The values of surface energy, band gap, mean nearest-neighbour distance and electron affinity shown here for 8 films with (110) faces were obtained from calculations with HSE06, run in VASP 6.6.1.

```
crystal       crystal structure    film  surface energy (J/m²)  band gap (eV)  mean nearest-neighbour distance (Å)  electron affinity (eV)
SiN2(110)                  Pa-3   6.3 Å                    4.7            1.8                               1.5787                    4.54
Mg3BN3(110)              P4/mmm   4.4 Å                    0.8            2.0                               1.7434                    2.77
TaNO(110)                P2_1/c   3.5 Å                    1.4            2.9                               1.9096                    3.52
CdZnS2(110)               I-42d   6.0 Å                    0.5            3.1                               2.3348                    3.50
SnS2(110)                 I-42d  10.1 Å                    0.6            2.7                               2.3437                    4.60
AlInP2(110)               I-42d   6.0 Å                    0.9            1.4                               2.3780                    4.55
MgZnSe2(110)              I-42d   8.2 Å                    0.4            3.4                               2.4444                    3.29
TlCl(110)             rock salt  11.2 Å                    0.2            3.0                               3.1244                    2.84
```

There is a general tendency for a higher surface energy to go with a smaller band gap. The tendency does not hold for TaNO(110) and Mg3BN3(110). Although the surface energy of TaNO(110) is higher (1.4 J/m² compared with 0.8 J/m²), its band gap of 2.9 eV is larger than the 2.0 eV of Mg3BN3(110).